## Calculated mean nearest-neighbour distance and surface energy of films with (11-20) faces

For 7 films with (11-20) faces, the mean nearest-neighbour distance and surface energy were computed with PET-MAD-S 1.6 using UPET 0.3.1, and the results are given in the table.

| crystal | crystal structure | film | mean nearest-neighbour distance (Å) | surface energy (J/m²) |
|---|---|---|---|---|
| GeSnTeS(11-20) | R3m | 4.2 Å | 2.5879 | 0.2 |
| AlInSbAs(11-20) | R3m | 6.5 Å | 2.5632 | 0.5 |
| MgZn4S5(11-20) | R3m | 7.6 Å | 2.2857 | 0.6 |
| CaAlSi(11-20) | P-6m2 | 6.3 Å | 2.6804 | 1.2 |
| TiSiC2(11-20) | P3m1 | 4.9 Å | 1.8655 | 2.2 |
| TaWN2(11-20) | P-6m2 | 8.7 Å | 2.1156 | 2.3 |
| ScAlN2(11-20) | R-3m | 4.6 Å | 2.0073 | 3.3 |

There is a general tendency for the mean nearest-neighbour distance to be smaller when the surface energy is higher. Compared with AlInSbAs(11-20), CaAlSi(11-20) has a higher surface energy (1.2 J/m² versus 0.5 J/m²) but a larger mean nearest-neighbour distance (2.6804 Å versus 2.5632 Å), contrary to the general pattern. The largest mean nearest-neighbour distance belongs to CaAlSi(11-20) (2.6804 Å), the smallest to TiSiC2(11-20) (1.8655 Å).